Mean nearest-neighbour distance and density, crystals of three elements

16 crystals of three elements with their mean nearest-neighbour distance and density, calculated with PBEsol in the unnamed code. Unlike the other columns, mean atomic mass follows directly from the formula.

| crystal | structure | mean nearest-neighbour distance (Å) | mean atomic mass (u) | density (g/cm³) |
|---|---|---|---|---|
| LiNbCl3 | P6_3/mmc | 2.34 | 41.24 | 2.502 |
| LiZrC4 | P-1 | 1.60 | 24.37 | 3.497 |
| ZnAlC | half-Heusler | 2.27 | 34.79 | 4.814 |
| SrZrO3 | P4mm | 2.16 | 45.37 | 5.316 |
| CaAgAs | P-62m | 2.79 | 74.29 | 5.991 |
| Nb2GeSn | P-6m2 | 2.55 | 94.29 | 6.159 |
| Ti3InN | Pm-3m | 2.25 | 54.49 | 6.331 |
| GaInO3 | R-3 | 1.99 | 46.51 | 6.917 |
| In2Co3P2 | R-3m | 2.30 | 66.91 | 7.426 |
| Pb3Se2S | C2/m | 3.00 | 135.27 | 8.173 |
| Mg2AgAu | P4/mmm | 2.83 | 88.36 | 8.420 |
| TiCo2Mo | Cmmm | 2.58 | 65.42 | 8.685 |
| TaAlN | P4/nmm | 2.30 | 73.98 | 9.455 |
| Hf3Ti4N7 | C2/m | 2.14 | 58.93 | 9.506 |
| TaAlCu | Amm2 | 2.54 | 90.49 | 10.587 |
| InCu2Au | P4/mmm | 2.72 | 109.72 | 12.115 |

Mean atomic mass and mean nearest-neighbour distance tend to rise together in this table. For Hf3Ti4N7 the mean atomic mass is higher than for LiNbCl3 (58.93 u, 41.24 u), but the mean nearest-neighbour distance is smaller (2.14 Å, 2.34 Å).

The tendency also fails for Nb2GeSn and CaAgAs: with a higher mean atomic mass than CaAgAs (94.29 u against 74.29 u), Nb2GeSn still has a smaller mean nearest-neighbour distance (2.55 Å against 2.79 Å). Mean nearest-neighbour distance is largest for Pb3Se2S (3.00 Å) and smallest for LiZrC4 (1.60 Å).